For each of 20 films that contain platinum, the table shows the surface energy and mean nearest-neighbour distance. These figures were computed with PET-MAD-S 1.6, using UPET.

| crystal | crystal structure | film | surface energy (J/m²) | mean nearest-neighbour distance (Å) |
|---|---|---|---|---|
| InPt3(111) | Cu3Au type | 9.2 Å | 1.401 | 2.792 |
| YPtSb(110) | half-Heusler | 9.2 Å | 1.193 | 2.759 |
| PtSn4(001) | Ccce | 9.8 Å | 0.605 | 2.676 |
| CuPt2W(110) | P4/mmm | 5.9 Å | 2.617 | 2.660 |
| PtRh(11-20) | R-3m | 9.5 Å | 2.353 | 2.653 |
| Cu2AgPt(110) | Pmm2 | 4.4 Å | 1.373 | 2.593 |
| PtTe(10-11) | R-3m | 10.1 Å | 0.798 | 2.592 |
| ZrPtGe2(010) | Pmn2_1 | 18.6 Å | 1.241 | 2.588 |
| SrPtSi(001) | P2_13 | 9.8 Å | 1.153 | 2.568 |
| HfPtGe2(100) | Pmn2_1 | 7.6 Å | 1.431 | 2.567 |
| PtSbAs(001) | P2_13 | 6.2 Å | 0.959 | 2.509 |
| PtTeSe(11-20) | P3m1 | 9.8 Å | 0.980 | 2.507 |
| PtGe4(101) | P4/nbm | 7.6 Å | 0.434 | 2.501 |
| TiPtSi2(100) | Pmn2_1 | 5.3 Å | 1.637 | 2.447 |
| Pt2Si3(0001) | P6_3/mmc | 18.2 Å | 1.161 | 2.432 |
| PdPtSi2(010) | P2_1/m | 3.6 Å | 1.258 | 2.400 |
| NiPtSi2(010) | Pmc2_1 | 5.9 Å | 2.196 | 2.297 |
| PtS(101) | P4_2/mmc | 9.2 Å | 1.092 | 2.284 |
| ThPt2B2C(100) | I4/mmm | 5.7 Å | 2.081 | 1.904 |
| CoPtO2(11-20) | R-3m | 5.6 Å | 2.150 | 1.876 |

- Between the mean nearest-neighbour distance and the surface energy, this table shows no clear connection.
- The surface energy is highest for CuPt2W(110), at 2.617 J/m², and lowest for PtGe4(101), at 0.434 J/m².
- The mean nearest-neighbour distance alone does not settle the surface energy. PtSn4(001) and CuPt2W(110) are close in mean nearest-neighbour distance (2.676 Å, 2.660 Å) yet differ clearly in surface energy (0.605 J/m², 2.617 J/m²).